Below are the density of states near the Fermi level, net spin moment per atom and degree of spin polarisation near the Fermi level of 13 crystals that contain manganese. They were calculated, not measured. The method was PBE, and the program was FLEUR MaX-R8.1. The mean atomic mass was taken from the formula. The calculations do not affect it.

\begin{tabular}{lrrrrr}
\hline
crystal & structure & DOS within 0.2 eV of the Fermi level (states/eV per atom) & net moment per atom (μB) & mean atomic mass (u) & degree of spin polarisation (\%) \\
\hline
MnCoNi & P3m1 & 1.661 & 1.364 & 57.52 & 5 \\
MnNi3Pt3Ru & P4mm & 1.259 & 0.927 & 114.67 & 14 \\
Mn3Co2Pt5 & P2/m & 0.823 & 1.655 & 125.81 & 16 \\
MnCoSn4 & I422 & 0.721 & 0.495 & 98.12 & 29 \\
MnFe2Ni3 & P2/m & 0.744 & 1.753 & 57.12 & 29 \\
Mn3GaN & Pm-3m & 0.701 & 0.582 & 49.71 & 30 \\
MnFe3Pt4 & I4/mmm & 0.902 & 1.716 & 125.35 & 37 \\
MnCd2Cu & P4/mmm & 0.631 & 0.916 & 85.83 & 49 \\
MnFe & CsCl type & 1.164 & 1.559 & 55.39 & 50 \\
Mn3InC & Pm-3m & 1.071 & 1.177 & 58.33 & 51 \\
Mn2O3 & R-3c & 0.492 & 1.580 & 31.57 & 52 \\
VMn2Si & Heusler & 0.651 & 0.217 & 47.23 & 55 \\
MnCo2Si & Heusler & 0.311 & 1.250 & 50.22 & 100 \\
\hline
\end{tabular}

Sorted by density of states near the Fermi level, the table starts with MnCo2Si at 0.311 states/eV per atom. It ends with MnCoNi at 1.661 states/eV per atom. Where the degree of spin polarisation near the Fermi level is higher, the density of states near the Fermi level is mostly lower. MnFe does not fit this pattern when set beside MnCoSn4. Its degree of spin polarisation near the Fermi level is higher, 50 % against 29 %. Its density of states near the Fermi level is higher, 1.164 states/eV per atom against 0.721 states/eV per atom.